**Minimum optical phonon frequency and volume per atom of crystals that contain indium**

The table lists the minimum optical phonon frequency and volume per atom of 7 crystals that contain indium, calculated with PBEsol in VASP.

```json
[
  {"crystal": "Al2InN3", "structure": "P6_3mc", "min. optical phonon at Γ (cm⁻¹)": 57.37, "volume per atom (Å³)": 12.06},
  {"crystal": "Al2Ga2InP5", "structure": "R3m", "min. optical phonon at Γ (cm⁻¹)": 46.66, "volume per atom (Å³)": 21.26},
  {"crystal": "In2Ag", "structure": "antifluorite", "min. optical phonon at Γ (cm⁻¹)": 106.44, "volume per atom (Å³)": 23.59},
  {"crystal": "Ga3InBiAs3", "structure": "Amm2", "min. optical phonon at Γ (cm⁻¹)": 29.99, "volume per atom (Å³)": 26.15},
  {"crystal": "Ga3InSbAs3", "structure": "Cm", "min. optical phonon at Γ (cm⁻¹)": 45.39, "volume per atom (Å³)": 25.50},
  {"crystal": "GaInTe2", "structure": "I4/mcm", "min. optical phonon at Γ (cm⁻¹)": -41.82, "volume per atom (Å³)": 28.49},
  {"crystal": "InTlS2", "structure": "P6_3/mmc", "min. optical phonon at Γ (cm⁻¹)": 35.18, "volume per atom (Å³)": 23.33}
]
```

On the whole, the minimum optical phonon frequency is lower where the volume per atom is larger. Not all crystals follow this. In2Ag has a larger volume per atom than Al2Ga2InP5 (23.59 Å³ against 21.26 Å³) but a higher minimum optical phonon frequency (106.44 cm⁻¹ against 46.66 cm⁻¹).

Averaged over the 4 crystals that contain gallium, the volume per atom is 25.35 Å³. For the others it is 19.66 Å³. Compare In2Ag and InTlS2: nearly equal volume per atom (23.59 Å³, 23.33 Å³), clearly different minimum optical phonon frequency (106.44 cm⁻¹, 35.18 cm⁻¹). At 28.49 Å³, the volume per atom of GaInTe2 is the largest in the table. At 12.06 Å³, that of Al2InN3 is the smallest. In this table a negative frequency denotes an imaginary mode. Its presence means the structure is unstable as given.